# Computed density of states near the Fermi level, density and Young's modulus of crystals that contain carbon

Each row is one of 8 crystals that contain carbon. The columns hold density of states near the Fermi level, density and Young's modulus. The values come from r2SCAN calculations run in VASP.

```
crystal  structure  DOS within 0.2 eV of the Fermi level (states/eV per atom)  density (g/cm³)  Young's modulus (GPa)
Si7C         P-43m                                                      0.035             2.51                    200
Zr2BC       P4/mmm                                                      0.350             6.15                    307
Zr4CN3       Pm-3m                                                      0.286             7.06                    411
ZrHfC2      P4/mmm                                                      0.118             9.56                    440
MoC      rock salt                                                      0.615             8.64                    443
ZrTaCN      P4/mmm                                                      0.314            10.59                    468
ZrTaC2        R-3m                                                      0.270            10.24                    501
NbWC2       P4/mmm                                                      0.400            11.48                    502
```

The Young's modulus ranges from 200 GPa for Si7C to 502 GPa for NbWC2. Where the Young's modulus is higher, the density is usually higher too. MoC and ZrHfC2 are one exception to this. The Young's modulus of MoC is higher (443 GPa against 440 GPa). Its density is lower (8.64 g/cm³ against 9.56 g/cm³).